The following 14 films with (010) faces are listed with their density of states near the Fermi level and work function, as calculated in SIESTA 5.4.2 with LDA. The calculations use structures relaxed earlier with PBEsol.

```
crystal	crystal structure	film	DOS within 0.2 eV of the Fermi level (states/eV per atom)	work function (eV)
Pd3P(010)	Pnma	11.1 Å	0.3	4.585
TiAl2CoNi2(010)	Amm2	4.1 Å	0.8	4.567
TiSi2(010)	Fddd	8.2 Å	0.5	4.555
TiNi2Pt2Mo(010)	Cm	4.1 Å	1.2	4.540
TiCoSi(010)	Pnma	5.5 Å	0.8	4.449
HfTa3(010)	Cmmm	7.1 Å	1.6	4.316
NbMn(010)	Cmmm	13.4 Å	1.2	4.264
NbMnP(010)	Pnma	7.1 Å	0.9	4.244
TiAl4Ni(010)	Amm2	5.9 Å	0.7	4.174
TiAl6Ni(010)	C2/m	7.8 Å	0.7	4.154
TaCrN2(010)	Cm	4.1 Å	0.8	3.732
Ti9Se2(010)	Pbam	23.0 Å	1.2	3.644
ZrSi(010)	Cmcm	4.9 Å	0.5	3.155
ZrHfNbN3(010)	Imm2	8.9 Å	0.4	2.642
```

Sorting by density of states near the Fermi level gives no clear pattern in work function. Work function ranges from 2.642 eV for ZrHfNbN3(010) to 4.585 eV for Pd3P(010).